I run WC calculations in SIESTA 5.4.2 for 6 crystals of space group Pmmm that contain tungsten, and the table shows the resulting lattice parameter a and density.

```
crystal,a (Å),density (g/cm³)
HfRu2W,3.032,14.884
HfNi2W,2.748,14.204
HfWSiGe,3.398,11.843
HfWO4,3.043,9.959
W3MoO12,3.813,6.288
NbWO5,3.830,6.257
```

As a rule, though not a strict one, a crystal with a larger lattice parameter a has a lower density. Compare HfRu2W with HfNi2W. The lattice parameter a is 3.032 Å for HfRu2W and 2.748 Å for HfNi2W. The density is 14.884 g/cm³ and 14.204 g/cm³. So HfRu2W has the larger lattice parameter a and yet the higher density. Nearly the same lattice parameter a, 3.032 Å for HfRu2W and 3.043 Å for HfWO4, comes here with clearly different values of density: 14.884 g/cm³ and 9.959 g/cm³.